**Maximum atomic spin moment and band gap on the k-point mesh in crystals that contain cobalt, computed values**

Using VASP 6.6.1 with r2SCAN, maximum atomic spin moment and band gap on the k-point mesh were calculated for 8 crystals that contain cobalt. The table gives the results. Structures used here were first relaxed at the PBE+U level. Gaps under 0.1 eV are given as zero. Unlike the other columns, the mean atomic mass needs no calculation, only the formula.

```
crystal                 max. spin moment of an atom (μB)  mean atomic mass (u)  gap on the k-point mesh (eV)
RbFeCoF6 (C2/m)                                     4.25                 34.91                           0.3
CsMnCoF6 (Imma)                                     3.83                 40.09                           0.2
Rb2K2Co3O5 (P-1)                                    2.52                 42.16                           1.0
YCoWO6 (P-31c)                                      0.00                 47.52                           2.0
Cs3Co2F9 (P6_3/mmc)                                 3.19                 49.11                           0.9
NaCo2AuO3 (P2_12_12_1)                              2.55                 55.12                           1.4
Tl2CoGe2O6 (C222_1)                                 2.65                 64.45                           1.8
CoAu2GeO4 (Pc)                                      2.64                 73.69                           1.3
```

The band gap on the k-point mesh ranges from 0.2 eV for CsMnCoF6 to 2.0 eV for YCoWO6. Crystals with a larger maximum atomic spin moment mostly have a smaller band gap on the k-point mesh, though not in every case. Tl2CoGe2O6 and Rb2K2Co3O5 go against this: Tl2CoGe2O6 has the larger maximum atomic spin moment (2.65 μB against 2.52 μB), yet its band gap on the k-point mesh is larger, 1.8 eV against 1.0 eV.